Results for crystals that contain gallium: volume per atom, formation energy and density

We calculate volume per atom, formation energy and density for 9 crystals that contain gallium with PET-OMAD-S, running UPET, and list the results below. Mean atomic mass needs no calculation. The formula fixes it.

| crystal | structure | volume per atom (Å³) | mean atomic mass (u) | formation energy (eV/atom) | density (g/cm³) |
|---|---|---|---|---|---|
| Y3AlGaIn3N8 | Cm | 12.30 | 51.25 | −0.7499 | 6.917 |
| AlGa5P6 | Cm | 20.17 | 46.79 | −0.4233 | 3.853 |
| AlGa2InAsN3 | Cm | 16.17 | 49.77 | −0.3071 | 5.112 |
| Ga2In2AsP3 | Fmm2 | 23.31 | 67.12 | −0.2682 | 4.780 |
| Ga6SbAs4P | P3m1 | 23.15 | 72.56 | −0.2672 | 5.205 |
| GaIn4Sb3As2 | R3m | 30.81 | 104.41 | −0.1140 | 5.627 |
| Ga3Au | Fm-3m | 17.40 | 101.53 | −0.0452 | 9.692 |
| Ga3InN4 | Pm-3m | 10.37 | 47.50 | 0.0020 | 7.603 |
| Ga2InBi3 | P-3m1 | 26.83 | 146.87 | 0.0925 | 9.089 |

The density spans from 3.853 g/cm³ for AlGa5P6 to 9.692 g/cm³ for Ga3Au. We see a general tendency for a higher density to go with a higher formation energy. Compare Y3AlGaIn3N8 with Ga2In2AsP3: the density of Y3AlGaIn3N8 is higher (6.917 g/cm³ against 4.780 g/cm³), and still its formation energy is lower, at −0.7499 eV/atom against −0.2682 eV/atom. Averaged over the 3 crystals that contain phosphorus, the density is 4.613 g/cm³, against 7.340 g/cm³ for the rest.